Crystals that contain nitrogen and their mean nearest-neighbour distance and density of states near the Fermi level

For 11 crystals that contain nitrogen, the table gives mean nearest-neighbour distance and density of states near the Fermi level. The values come from optB88-vdW calculations run in CP2K 2026.2.

| crystal | mean nearest-neighbour distance (Å) | DOS within 0.2 eV of the Fermi level (states/eV per atom) |
|---|---|---|
| TaNb2N3 (Amm2) | 2.230 | 0.086 |
| InB4N5 (R3m) | 1.645 | 0.160 |
| Zr2NbCN2 (Imm2) | 2.263 | 0.342 |
| HfTa2CN2 (P3m1) | 2.213 | 0.369 |
| AlInSb2N4 (P3m1) | 2.118 | 0.438 |
| HfTiN (Cmmm) | 2.134 | 0.456 |
| ZrW2N3 (P-3m1) | 2.177 | 0.456 |
| ZrNbN2 (P4/mmm) | 2.255 | 0.462 |
| Nb2CN (P4/mmm) | 2.237 | 0.462 |
| ZrVCN (R3m) | 2.172 | 0.472 |
| TaW2N3 (R32) | 2.206 | 0.474 |

Of all entries, Zr2NbCN2 has the largest mean nearest-neighbour distance (2.263 Å) and InB4N5 the smallest (1.645 Å). No clear trend links mean nearest-neighbour distance to density of states near the Fermi level in this set. TaNb2N3 and HfTa2CN2 have nearly the same mean nearest-neighbour distance, 2.230 Å and 2.213 Å, but clearly different densities of states near the Fermi level, 0.086 states/eV per atom and 0.369 states/eV per atom.